# Calculated minimum optical phonon frequency and volume per atom of crystals that contain copper

The minimum optical phonon frequency and volume per atom reported here for 19 crystals that contain copper are calculated values. They were obtained with the unnamed plane-wave code, using r2SCAN.

\begin{tabular}{lrrr}
\hline
crystal & structure & min. optical phonon at Γ (cm⁻¹) & volume per atom (Å³) \\
\hline
Th2Cu & I4/mcm & 27.55 & 25.5 \\
In4CuAg & I422 & 57.41 & 20.9 \\
InCuPd2 & I4/mmm & 118.16 & 15.2 \\
La2CdCu & P4/mmm & 70.64 & 27.1 \\
TaCu3Se4 & P-43m & 74.66 & 22.7 \\
Al2Cu2TeS3 & C2 & 72.53 & 20.4 \\
SrCuGe3 & I4mm & 98.09 & 19.9 \\
CuAgPt & half-Heusler & 137.15 & 16.5 \\
Cu2GeTe3 & Imm2 & 48.69 & 26.8 \\
AlCuC2O6 & R-3 & 98.76 & 9.1 \\
CuGeAsSe & R3m & 56.57 & 21.7 \\
Cu3SbTe4 & I-42m & 53.36 & 27.9 \\
ZnCu2SiS4 & I-4 & 80.16 & 17.9 \\
CuBSe2 & I-42d & 78.00 & 16.9 \\
CuAuSn & I4/mmm & 33.40 & 18.1 \\
Mg2GaCuSe4 & I-42m & 68.05 & 24.0 \\
TiNbCu2 & Pmmm & 128.13 & 14.4 \\
SrCu2O3 & Cmmm & 121.23 & 13.2 \\
LiCuBrCl & P3m1 & 37.89 & 21.5 \\
\hline
\end{tabular}

Where the minimum optical phonon frequency is higher, the volume per atom is mostly smaller. An exception to this trend is La2CdCu: its minimum optical phonon frequency is higher than that of CuAuSn (70.64 cm⁻¹ vs 33.40 cm⁻¹), yet its volume per atom is larger (27.1 Å³ vs 18.1 Å³). Although the minimum optical phonon frequencies of SrCuGe3 and AlCuC2O6 are almost equal, at 98.09 cm⁻¹ and 98.76 cm⁻¹, their volumes per atom are clearly different, at 19.9 Å³ and 9.1 Å³.